Crystals of space group C2/m that contain ruthenium: net spin moments per atom

This brief covers 9 crystals of space group C2/m that contain ruthenium. Their net spin moments per atom were calculated with PBE, run in FLEUR MaX-R8.1. The geometries used were relaxed with PBEsol in advance. Mean atomic masses are given for reference and follow from the formulae.

```
crystal,net moment per atom (μB),mean atomic mass (u)
Fe6Ru,2.01,62.31
RuSnPb2O6,0.20,73.02
Ni2Pt3Ru,0.32,133.95
FeNiRu2,0.53,79.17
Co2Rh3Ru,0.48,87.94
Sr2RuSnO6,0.20,49.10
Sr2ZrRuO6,0.20,46.35
Ni2Rh3Ru,0.00,87.86
CoIr2Ru3,0.10,124.43
```

The mean atomic mass does not follow the net spin moment per atom in any clear way here.

Not all of these crystals need be makeable, as calculations of this kind do not show that, and some exist only on paper.